We start from 14 point defects in crystals that contain platinum. For each of them the table gives the defect formation energy and density of states near the Fermi level, calculated at the PBE level with GPAW.

```
crystal     crystal structure                                                               defect  defect formation energy (eV)  DOS within 0.4 eV of the Fermi level (states/eV per atom)
Al3CuPt                 P-3m1                                    Cu interstitial, cell of 31 atoms                         0.091                                                        0.2
NiPt3Si4                 I4mm                           Pt vacancy (6-fold site), cell of 31 atoms                         2.055                                                        0.3
TaPt4MoSi6                 Pm                           Si vacancy (site 1 of 6), cell of 23 atoms                         2.497                                                        0.4
Pt                        fcc                                    Pt interstitial, cell of 28 atoms                         7.621                                                        1.4
PtSi                     Pnma                                    Si interstitial, cell of 33 atoms                         6.025                                                        0.3
Li2Mg4NiPt               R-3m    Pt-on-Mg antisite (next to 4 Li, 1 Ni and 3 Pt), cell of 32 atoms                        −0.364                                                        0.4
InPt5As                P4/mmm                                  As-on-In antisite, cell of 28 atoms                         1.909                                                        0.4
AlCuPt2                  Pmmm  Al vacancy, +1% biaxial strain in the (100) plane, cell of 31 atoms                         2.999                                                        0.3
Sc2Pt3Si2                Pbam                                    Si interstitial, cell of 29 atoms                         3.026                                                        0.3
PdPtTe2Se2                 Pm                                  Te-on-Pd antisite, cell of 24 atoms                         1.397                                                        0.4
PtTeSe                   P3m1                                  Te-on-Pt antisite, cell of 27 atoms                         1.753                                                        0.4
Li2Ga4PtRh               R-3m                                  Rh-on-Li antisite, cell of 32 atoms                        −0.165                                                        0.3
Fe6NiPt                 Fm-3m                                  Fe-on-Ni antisite, cell of 32 atoms                         0.425                                                        1.1
KYPt2P2                  Pmm2                            P vacancy (site 1 of 2), cell of 23 atoms                         1.926                                                        0.5
```

The defect formation energy does not follow the density of states near the Fermi level in any recognisable way in this set.